Here are the maximum gap near the Fermi level and maximum shift of a host atom for 12 oxygen interstitials. All values were calculated with PBEsol, using VASP.

```
crystal    crystal structure                                                                       defect  max. gap near the Fermi level (eV)  max. shift of a host atom (Å)
Ca3SiO                  Imma                                             O interstitial, cell of 31 atoms                                 0.2                          0.615
Zn3CdO4                 Amm2                                             O interstitial, cell of 33 atoms                                 0.5                          0.568
Mg4Ta2Se9              P-3c1                                             O interstitial, cell of 31 atoms                                 0.6                          1.645
InBiO3                   R32                                             O interstitial, cell of 31 atoms                                 1.2                          1.322
MgZnO2                  Amm2  O interstitial, −0.5% biaxial strain in the (10-10) plane, cell of 33 atoms                                 1.4                          0.784
MgSe               rock salt                                             O interstitial, cell of 33 atoms                                 1.8                          0.752
BaTiO3                    Pm                                             O interstitial, cell of 31 atoms                                 2.0                          0.688
NbPO5                 P4/nmm                                             O interstitial, cell of 29 atoms                                 2.0                          0.513
ZrHf2TiO8              P-42m                                             O interstitial, cell of 25 atoms                                 3.1                          0.651
KMgF3       cubic perovskite                                             O interstitial, cell of 41 atoms                                 3.3                          1.111
C                   I4_1/amd      O interstitial, −1% biaxial strain in the (001) plane, cell of 33 atoms                                 3.7                          0.400
LaYO3                   P3m1                                             O interstitial, cell of 31 atoms                                 3.7                          0.707
```

Comparing the maximum shift of a host atom with the maximum gap near the Fermi level, there is no clear relation between them for this set of crystals.